The table lists 21 films that contain vanadium with their surface energy and mean nearest-neighbour distance. All values were calculated with PET-OMat-S in UPET.

| crystal | crystal structure | film | surface energy (J/m²) | mean nearest-neighbour distance (Å) |
|---|---|---|---|---|
| VWC(100) | Pmn2_1 | 7.4 Å | 3.3 | 2.0127 |
| Ti5VC6(010) | C2/m | 9.0 Å | 3.3 | 2.0510 |
| V2AlC(11-20) | P6_3/mmc | 7.2 Å | 2.8 | 2.1462 |
| TaVN(100) | P4/nmm | 6.1 Å | 2.7 | 2.0521 |
| VPt2(010) | Immm | 9.5 Å | 2.5 | 2.6569 |
| VCoSi(110) | half-Heusler | 5.7 Å | 2.5 | 2.2822 |
| ScVB2(010) | P2_1/m | 7.6 Å | 2.5 | 2.0052 |
| VFe(110) | CsCl type | 12.0 Å | 2.4 | 2.4277 |
| V2FeRu(110) | P4/mmm | 4.1 Å | 2.3 | 2.3442 |
| VWSi4(100) | Cmmm | 11.2 Å | 2.0 | 2.5535 |
| VPtSi(110) | half-Heusler | 10.2 Å | 1.7 | 2.4678 |
| VWSi2Ge2(010) | Cmmm | 4.0 Å | 1.6 | 2.5618 |
| HfVO4(010) | Pc | 9.9 Å | 1.4 | 1.8966 |
| NbVN2(11-20) | P3m1 | 9.3 Å | 1.2 | 1.9178 |
| TiVGe4(110) | F222 | 6.4 Å | 1.2 | 2.5307 |
| Zr2Ti2VN5(010) | Immm | 4.4 Å | 1.1 | 2.0825 |
| Nb2VCN2(110) | I4/mmm | 4.3 Å | 1.1 | 2.0985 |
| ZrVC2(110) | P4/mmm | 8.9 Å | 1.0 | 2.1324 |
| Ti5VN6(100) | C2/m | 18.8 Å | 1.0 | 2.0727 |
| CaV2As2(11-20) | P-3m1 | 5.9 Å | 0.9 | 2.4860 |
| VS(001) | Pnma | 8.6 Å | 0.9 | 2.3030 |

Knowing the surface energy of a crystal here does not help to guess its mean nearest-neighbour distance.